Mean nearest-neighbour distance and surface energy of films that contain phosphorus

The values in the table were obtained from SevenNet-l3i5 calculations in SevenNet 0.13.0 and cover the mean nearest-neighbour distance and surface energy of 16 films that contain phosphorus.

| crystal | crystal structure | film | mean nearest-neighbour distance (Å) | surface energy (J/m²) |
|---|---|---|---|---|
| CrP(001) | Pnma | 8.9 Å | 2.28 | 1.901 |
| MoP2(100) | C2/m | 11.2 Å | 2.43 | 1.361 |
| CdGeP2(110) | I-42d | 10.1 Å | 2.39 | 0.538 |
| Al2Ga3As2P3(100) | Imm2 | 3.9 Å | 2.34 | 0.576 |
| Nb2AsP(010) | Imm2 | 8.5 Å | 2.53 | 2.228 |
| Al5As3P2(11-20) | R3m | 6.0 Å | 2.40 | 0.783 |
| Mg2PCl(11-20) | P3m1 | 11.9 Å | 2.47 | 0.533 |
| AgP2(100) | P2_1/c | 11.3 Å | 2.31 | 0.230 |
| AlGa2As2P(010) | Cm | 5.9 Å | 2.39 | 0.703 |
| AlGa2In2P5(11-20) | R3m | 7.9 Å | 2.39 | 0.624 |
| BaFe2P2(101) | I4/mmm | 3.6 Å | 2.34 | 1.176 |
| In3AsP2(100) | I-4m2 | 6.4 Å | 2.59 | 0.540 |
| GaTlAsP(11-20) | R3m | 4.1 Å | 2.42 | 0.341 |
| AlIn3P4(010) | Cm | 4.1 Å | 2.43 | 0.535 |
| SrSnP(100) | P4/nmm | 8.6 Å | 2.64 | 0.567 |
| MoP4(001) | C2/c | 10.8 Å | 2.24 | 0.811 |

Within this set, knowing the surface energy of a crystal said little about its mean nearest-neighbour distance. Of the crystals in the table, Nb2AsP(010) had the highest surface energy, at 2.228 J/m², and AgP2(100) the lowest surface energy, at 0.230 J/m².